All 21 crystals of space group C222_1 in the table were calculated in VASP 6.6.1 with PBE, and the band gap and formation energy given are the resulting values.

| crystal | band gap (eV) | formation energy (eV/atom) |
|---|---|---|
| Si2C | 0.0 | 0.363 |
| GeSn3C2 | 0.0 | 0.688 |
| TiTaSiC3 | 0.0 | -0.016 |
| SnPb3C2 | 0.0 | 1.195 |
| TiVW2N2 | 0.0 | -0.631 |
| In3Sb2As | 0.0 | -0.153 |
| Si2Ge3Pb | 0.0 | 0.154 |
| GaIn2As3 | 0.0 | -0.267 |
| Ga3Sb2P | 0.2 | -0.211 |
| Si3GeC2 | 0.3 | 0.165 |
| AlGaBSb3 | 0.5 | 0.098 |
| AlGa2In2N5 | 0.7 | -0.372 |
| Zn2CdTe3 | 0.8 | -0.456 |
| AlGaBP3 | 1.2 | -0.365 |
| SiPbO4 | 1.4 | -1.667 |
| MgZn2O3 | 1.5 | -1.840 |
| AlGa2P3 | 1.7 | -0.490 |
| Li2CdSiO4 | 2.9 | -2.180 |
| TiO2 | 3.3 | -3.046 |
| GaPO4 | 4.4 | -2.128 |
| SiCO4 | 6.4 | -1.810 |

The formation energy is highest for SnPb3C2 and lowest for TiO2, at 1.195 eV/atom and -3.046 eV/atom respectively. Crystals with a higher formation energy mostly show a smaller band gap, with some exceptions. One exception is AlGaBSb3 against TiVW2N2: AlGaBSb3 has the higher formation energy (0.098 eV/atom against -0.631 eV/atom), yet its band gap is larger, at 0.5 eV compared with 0.0 eV.